The table below lists the elastic constant C33 and elastic constant C44 of 10 crystals that contain iron, all calculated at the SevenNet-l3i5 level with SevenNet 0.13.0.

| crystal | C33 (GPa) | C44 (GPa) |
|---|---|---|
| Fe2BiP (P-6m2) | 176 | 35.40 |
| FeCoNi3Pt3 (P-4m2) | 300 | 117.45 |
| FePt3Si4 (R3) | 254 | 18.39 |
| FeCo6RuSi8 (R3) | 325 | 66.96 |
| FeCo6Pt (P4/mmm) | 277 | 130.55 |
| LiDy4Cd2Fe (R-3m) | 76 | 9.61 |
| Fe3NiPtIr (P4mm) | 262 | 109.79 |
| Fe3Co4Ni (P-6m2) | 301 | 71.12 |
| LiTlFe2 (P6_3/mmc) | 226 | 14.32 |
| CrFeCu2Sb2 (P4mm) | 188 | 10.61 |

On the whole, crystals with a higher elastic constant C44 also have a higher elastic constant C33, though the tendency is not without exceptions. Compare FeCo6Pt with FeCo6RuSi8. With 130.55 GPa against 66.96 GPa, FeCo6Pt has a higher elastic constant C44, yet its elastic constant C33 of 277 GPa is lower than the 325 GPa of FeCo6RuSi8. Of the crystals in the table, FeCo6Pt has the highest elastic constant C44, at 130.55 GPa, and LiDy4Cd2Fe the lowest, at 9.61 GPa.